For this exercise we took 9 crystals of space group I-4 and calculated their volume per atom, band gap and density with LDA, using CP2K 2026.2. The results are in the table.

| crystal | volume per atom (Å³) | band gap (eV) | density (g/cm³) |
|---|---|---|---|
| Si2Ge4SnPb | 23.940 | 0.18 | 5.83 |
| ZnCu2GeTe4 | 26.252 | 0.00 | 6.13 |
| Cu2HgSiTe4 | 27.111 | 0.25 | 6.63 |
| YInAg2Se4 | 27.497 | 0.89 | 5.55 |
| ZnAg2SnS4 | 21.643 | 0.37 | 5.06 |
| Si9C | 17.136 | 0.71 | 2.57 |
| YInAg2Te4 | 33.604 | 1.04 | 5.74 |
| ZnCdSn2Sb4 | 31.609 | 0.00 | 5.92 |
| YInAg2S4 | 24.060 | 1.25 | 4.73 |

For the series YInAg2S4 1.25 eV, YInAg2Se4 0.89 eV, YInAg2Te4 1.04 eV, we replaced one element by the next one down its group. The band gap changed direction along the way. Next we compared the density with the band gap. Crystals with a higher density mostly had a smaller band gap, though not in every case. Not all crystals followed this. Compared with ZnCdSn2Sb4, Cu2HgSiTe4 had a higher density, 6.63 g/cm³ against 5.92 g/cm³, and still a larger band gap, 0.25 eV against 0.00 eV. Among the crystals, 3 contain indium. Their mean band gap was 1.06 eV, while the others had a mean band gap of 0.25 eV. The density alone did not fix the band gap. For example, Si2Ge4SnPb (5.83 g/cm³) and YInAg2Te4 (5.74 g/cm³) were very close in density, but their band gap values, 0.18 eV and 1.04 eV, were clearly apart. Band gaps from LDA usually fall below the measured values.